The values of minimum direct gaps below were calculated, not measured. They cover 16 crystals that contain oxygen and were obtained with LDA in ABINIT 10.8.3. All structures come from an earlier relaxation with PBEsol. The mean atomic mass column is derived from the formula alone.

| crystal | mean atomic mass (u) | minimum direct gap (eV) |
|---|---|---|
| ScBiTeO2 (I4mm) | 82.71 | 1.60 |
| HfTiPb2O6 (Fm-3m) | 73.68 | 2.48 |
| AlAuO2 (P6_3/mmc) | 63.99 | 1.76 |
| ZrHfO4 (R-3m) | 55.62 | 3.59 |
| ZrHf2TiO8 (I-42m) | 52.01 | 3.48 |
| Ba3Ti2O7 (Fmm2) | 51.64 | 2.21 |
| SnO2 (P6_422) | 50.24 | 1.88 |
| HfSiO4 (I4_1/amd) | 45.10 | 5.73 |
| Mg2HfSnO6 (R3) | 44.18 | 3.47 |
| BaAl2SnO6 (I-42m) | 40.60 | 0.79 |
| NaSbO3 (R-3) | 38.55 | 2.85 |
| YScO3 (R3c) | 36.37 | 4.52 |
| Si2SnO6 (C2) | 30.10 | 3.43 |
| Mg2ZrTiO6 (P4/mmm) | 28.37 | 0.91 |
| CaCrO4 (I4_1/amd) | 26.01 | 2.24 |
| NaAlSi2O6 (C2/c) | 20.21 | 5.25 |

- For the minimum direct gap, BaAl2SnO6 marks the low end of the table and HfSiO4 the high end.
- Between the mean atomic mass and the minimum direct gap, this table shows no clear connection.
- Averaged over the 3 crystals that contain silicon, the minimum direct gap is 4.80 eV. The remaining crystals give 2.44 eV.